Here are 10 crystals that contain carbon. The elastic constant C44, elastic constant C13 and shear modulus in each row come from PET-OMat-S+D3(BJ) calculations run in UPET 0.3.1.

| crystal | C44 (GPa) | C13 (GPa) | shear modulus (GPa) |
|---|---|---|---|
| HfSiC2 (P3m1) | 5 | 98.57 | 37.92 |
| ZrSiC2 (P6_3mc) | 19 | 95.88 | 47.85 |
| Ga4SeC2S (I-4) | 89 | 74.58 | 64.36 |
| GeSn5C4 (I-4) | 89 | 71.31 | 67.14 |
| Si7SnC8 (P3m1) | 129 | 63.42 | 159.73 |
| Si3PbC4 (P3m1) | 98 | 62.58 | 123.50 |
| Si3SnC4 (P3m1) | 125 | 60.70 | 144.27 |
| SiSnC2 (P3m1) | 99 | 57.78 | 117.67 |
| Si3GeC4 (P3m1) | 149 | 53.74 | 175.93 |
| Na2PdC2 (P-3m1) | 9 | 16.06 | 20.93 |

The elastic constant C44 ranges from 5 GPa for HfSiC2 up to 149 GPa for Si3GeC4. Crystals with a higher elastic constant C44 mostly have a higher shear modulus too.

SiSnC2 and Si3PbC4 go against this. SiSnC2 has the higher elastic constant C44, 99 GPa to 98 GPa, while its shear modulus of 117.67 GPa is lower than the 123.50 GPa of Si3PbC4. Split the table: 4 crystals contain tin. Their mean elastic constant C44 is 110 GPa, against 62 GPa for the rest. Down one group of the periodic table: Si3GeC4 149 GPa, Si3SnC4 125 GPa, Si3PbC4 98 GPa. The elastic constant C44 goes down at each step.